### Formation energies of crystals of space group P2/m

For 12 crystals of space group P2/m, we calculate the formation energies with SevenNet-l3i5, running the calculations in SevenNet 0.13.0, and collect the results in the table below. The formula alone fixes the mean atomic mass, so this column is not a computed result. Calculations like these say nothing about whether each crystal can be made, and some of the crystals are purely theoretical.

| crystal | mean atomic mass (u) | formation energy (eV/atom) |
|---|---|---|
| LaLuF6 | 53.48 | −4.127 |
| HfTi3O8 | 37.51 | −3.124 |
| TaNbO5 | 50.55 | −2.676 |
| Mg4ZnSnO6 | 31.44 | −2.033 |
| Bi4S3O3 | 98.01 | −0.572 |
| ZnHgPb6S8 | 110.35 | −0.469 |
| Al6CoCu4Ir | 55.60 | −0.328 |
| TiNbMo2 | 83.17 | −0.124 |
| CoPt | 127.01 | −0.083 |
| HfTiMo2 | 104.56 | −0.054 |
| HfNbMo2 | 115.82 | −0.015 |
| ZrNbMo2 | 94.01 | 0.019 |

- The highest formation energy belongs to ZrNbMo2 (0.019 eV/atom) and the lowest to LaLuF6 (−4.127 eV/atom).
- Where the formation energy is higher, the mean atomic mass tends to be higher too.
- With a formation energy of −2.033 eV/atom, Mg4ZnSnO6 outranks LaLuF6 at −4.127 eV/atom. Its mean atomic mass, however, comes out lower: 31.44 u for Mg4ZnSnO6 against 53.48 u for LaLuF6.
- Moving one element down its group does not shift the formation energy in a single direction: TiNbMo2 −0.124 eV/atom, ZrNbMo2 0.019 eV/atom, HfNbMo2 −0.015 eV/atom.